## Young's modulus, Poisson's ratio and mean nearest-neighbour distance for a set of crystals that contain tin

For 7 crystals that contain tin, the Young's modulus, Poisson's ratio and mean nearest-neighbour distance were calculated with MACE-MPA-0. The calculations were run in MACE, and the results are collected in the table below.

| crystal | Young's modulus (GPa) | Poisson's ratio | mean nearest-neighbour distance (Å) |
|---|---|---|---|
| La3Rh3SnSb2 (Amm2) | 90 | 0.335 | 2.9254 |
| AuPdSn6Bi2 (C2) | 27 | 0.407 | 2.8599 |
| Ni2Pd4Ge2Sn (Pm) | 108 | 0.374 | 2.4928 |
| Sr2ZrSnO6 (C2/m) | 193 | 0.279 | 2.1773 |
| TiSnO3 (Imma) | 181 | 0.309 | 2.0990 |
| ZnCdSn4O10 (Amm2) | 119 | 0.348 | 2.0509 |
| Si7GeSnC7 (P3m1) | 219 | 0.273 | 1.9470 |

The mean nearest-neighbour distance ranges from 1.9470 Å for Si7GeSnC7 to 2.9254 Å for La3Rh3SnSb2. In general, the Young's modulus falls as the mean nearest-neighbour distance rises, though not in every case. The tendency does not hold for Sr2ZrSnO6 and ZnCdSn4O10. Of the two, Sr2ZrSnO6 has the larger mean nearest-neighbour distance, at 2.1773 Å compared with 2.0509 Å. Its Young's modulus, however, is higher: 193 GPa compared with 119 GPa.